Table of computed Debye temperature, longitudinal speed of sound, elastic constant C44 and elastic constant C12 for crystals of space group R-3m

Calculations with PBEsol in the unnamed plane-wave code provided the Debye temperature, longitudinal speed of sound, elastic constant C44 and elastic constant C12 of the 13 crystals of space group R-3m collected in the following table.

| crystal | elastic Debye temperature (K) | longitudinal speed of sound (km/s) | C44 (GPa) | C12 (GPa) |
|---|---|---|---|---|
| TiMo2B6 | 876.12 | 9.2 | 184 | 125.89 |
| Ta2Al3Ni | 491.84 | 6.0 | 126 | 83.14 |
| Ta2Al3Co | 476.05 | 6.0 | 123 | 95.23 |
| ThB2C | 540.99 | 6.3 | 94 | 66.90 |
| Ta2CS | 403.10 | 5.4 | 91 | 108.27 |
| Ti3N2 | 652.54 | 8.2 | 63 | 86.61 |
| KAsO2 | 469.36 | 6.1 | 47 | 62.70 |
| Cu4GeTe5 | 241.06 | 3.9 | 45 | 56.22 |
| Ti3Co4Ag | 349.55 | 5.7 | 41 | 163.05 |
| Mg8Te3Se4S | 352.40 | 5.0 | 40 | 32.67 |
| KSbO2 | 367.79 | 5.2 | 35 | 56.12 |
| KBiO2 | 311.45 | 4.3 | 34 | 50.46 |
| AuPt | 216.79 | 3.8 | 33 | 183.51 |

The highest longitudinal speed of sound in the table belongs to TiMo2B6, with 9.2 km/s. The lowest longitudinal speed of sound is that of AuPt, with 3.8 km/s. As a rule, though with some deviations, the crystals whose longitudinal speed of sound is higher are also those whose Debye temperature is higher. One deviation concerns Ti3Co4Ag and KSbO2. The longitudinal speed of sound is higher for Ti3Co4Ag, at 5.7 km/s against 5.2 km/s, but the Debye temperature of Ti3Co4Ag, 349.55 K, is lower than that of KSbO2, 367.79 K.